# Data for crystals of two elements: volume per atom and density

Calculations with PBE in the unnamed plane-wave code were performed for 17 crystals of two elements, and the resulting volume per atom and density are collected in the table below. It should be noted that the mean atomic mass is taken from the formula rather than from the calculations.

```
crystal            volume per atom (Å³)  density (g/cm³)  mean atomic mass (u)
TaN (P-3m1)                        12.7             12.7                 97.48
RhRu2 (P4/mmm)                     14.8             11.4                101.68
BBi2 (Pnnm)                        23.9              9.9                142.92
Lu4Pd (Pm-3m)                      30.5              8.8                161.26
GaSb3 (Pm-3n)                      26.5              6.8                108.75
CdSe (R3m)                         29.7              5.3                 95.69
ZrB2 (P4/mmm)                      12.3              5.1                 37.61
HfH8 (P-62m)                        7.3              4.7                 20.73
SbS3 (I4/mmm)                      20.7              4.4                 54.48
HfCl5 (R-3m)                       22.8              4.3                 59.29
ZnO (P6_122)                       19.0              3.6                 40.69
AlP3 (Cu3Au type)                  15.1              3.3                 29.98
ScC3 (P6_3/mmc)                    11.8              2.9                 20.25
Mg2Se (F-43m)                      25.6              2.8                 42.53
PC2 (C2/m)                         12.7              2.4                 18.33
B3C2 (Cmmm)                         8.0              2.3                 11.29
Na3Cl2 (Cmmm)                      25.3              1.8                 27.97
```

The largest volume per atom in the table is found for Lu4Pd (30.5 Å³), the smallest for HfH8 (7.3 Å³). As a rule, the crystals with the higher mean atomic mass are also those with the larger volume per atom. TaN and Na3Cl2 run against this tendency. Although TaN has the higher mean atomic mass (97.48 u, compared with 27.97 u for Na3Cl2), its volume per atom of 12.7 Å³ is smaller than the 25.3 Å³ of Na3Cl2. A similar mean atomic mass does not imply a similar volume per atom: TaN and CdSe, at 97.48 u and 95.69 u, have a volume per atom of 12.7 Å³ and 29.7 Å³ respectively. Averaged over the 3 crystals that contain carbon, the volume per atom is 10.8 Å³, and averaged over the others, 20.4 Å³.